The table below lists the distance to the site's neighbours and maximum gap near the Fermi level of 17 point defects in crystals that contain zirconium, calculated with PBEsol in VASP.

| crystal | crystal structure | defect | mean distance to neighbours (Å) | max. gap near the Fermi level (eV) |
|---|---|---|---|---|
| Ba3Zr2O7 | I4/mmm | 14.3% Cl | 2.6544 | 2.822 |
| ZrSe2 | – | 4.17% P, sheet | 2.5231 | 0.253 |
| ZrO2 | rutile | Hf-doped, cell of 24 atoms | 2.0803 | 3.610 |
| ZrCoBi | half-Heusler | 25% Fe | 2.6714 | 0.247 |
| Zr3HfS8 | Pm | Y-doped, cell of 24 atoms | 2.7144 | 0.934 |
| ZrSeS2 | – | Hf-doped, sheet, cell of 32 atoms | 2.6735 | 0.706 |
| Ba4Zr2HfTiO12 | I4mm | 8.33% N | 2.1365 | 1.758 |
| La2Zr2O7 | Fd-3m | Ga-doped, cell of 44 atoms | 2.0203 | 3.813 |
| BaSrZrTiO6 | F-43m | 8.33% N | 2.0678 | 1.275 |
| BaZrO3 | I4/mcm | N-doped, cell of 30 atoms | 2.1577 | 2.129 |
| ZrTi2Pb3O9 | Pm | In-doped, cell of 30 atoms | 2.1595 | 2.337 |
| BaSrZrHfO6 | P4/mmm | Sb-doped, cell of 40 atoms | 2.1035 | 2.393 |
| Zr3HfO8 | Amm2 | Nb-doped, cell of 24 atoms | 1.9972 | 3.428 |
| Zr3Si3N8 | R3 | S-doped, cell of 28 atoms | 2.2730 | 2.057 |
| ZrHf3O8 | Amm2 | Si-doped, cell of 24 atoms | 1.7023 | 3.858 |
| CaZrTa2O8 | C2 | W-doped, cell of 24 atoms | 1.8931 | 2.722 |
| ZrSn3O8 | Immm | In-doped, cell of 24 atoms | 2.1513 | 1.826 |

The distance to the site's neighbours mostly falls as the maximum gap near the Fermi level rises. Ba3Zr2O7 with 14.3% Cl does not fit this tendency. Its maximum gap near the Fermi level is larger than that of BaSrZrTiO6 with 8.33% N (2.822 eV against 1.275 eV), yet its distance to the site's neighbours is larger (2.6544 Å against 2.0678 Å). Of all the crystals listed, Y-doped Zr3HfS8 comes out with the largest distance to the site's neighbours (2.7144 Å), while Si-doped ZrHf3O8 has the smallest (1.7023 Å).